# Computed values: shear modulus, lattice parameter a and density of crystals with the half-Heusler structure

Below are the shear modulus, lattice parameter a and density of 15 crystals with the half-Heusler structure. We calculated them with SevenNet-l3i5, using SevenNet 0.13.0.

```
crystal  shear modulus (GPa)  a (Å)  density (g/cm³)
SrMgGe                 14.55  7.070             3.47
LiZnAs                 30.65  5.979             4.58
TiNiSi                 55.05  5.559             5.21
TiCoSi                 44.31  5.544             5.26
VCoSi                  41.05  5.448             5.67
AlCoNi                 29.11  5.434             5.99
TiNiGe                 53.28  5.626             6.69
VNiSb                  42.37  5.902             7.47
NiRuSi                 10.84  5.473             7.61
ThNiSn                 34.51  6.571             9.59
HfNiGe                 37.16  5.889            10.08
CuPtSb                  3.94  6.113            11.06
TaFeSb                 58.79  5.957            11.27
PdPtSi                 36.58  5.731            11.63
HfPtSi                 34.38  6.099            11.76
```

Of all the crystals here, HfPtSi has the highest density: 11.76 g/cm³. At the other end sits SrMgGe, with 3.47 g/cm³. Do not look for a pattern between density and lattice parameter a here. The table shows none.